The table below lists the mean nearest-neighbour distance, minimum direct gap, elastic constant C11 and elastic constant C12 of 7 crystals that contain magnesium. All values were calculated with r2SCAN using the unnamed plane-wave code.

```
crystal	mean nearest-neighbour distance (Å)	minimum direct gap (eV)	C11 (GPa)	C12 (GPa)
NaMgSb (P4/nmm)	2.9845	1.641	68.84	5
MgZnHgTe3 (P3m1)	2.7275	0.760	66.77	31
MgHgTeSe (P3m1)	2.6910	0.722	65.73	37
MgCd5Se3S3 (P3m1)	2.5609	1.226	82.89	44
MgZn2S3 (P3m1)	2.3493	2.905	118.69	51
MgO (zinc blende)	1.9762	4.335	155.43	111
MgZrN2 (P3m1)	2.0851	3.401	340.81	130
```

The values of the elastic constant C12 extend from 5 GPa, obtained for NaMgSb, up to 130 GPa, obtained for MgZrN2. In general, a higher elastic constant C12 is accompanied by a smaller mean nearest-neighbour distance, although the relation is not strict. Comparison of MgZrN2 with MgO shows a departure from this pattern. The elastic constant C12 of MgZrN2 is higher (130 GPa compared with 111 GPa), whereas its mean nearest-neighbour distance is larger (2.0851 Å compared with 1.9762 Å).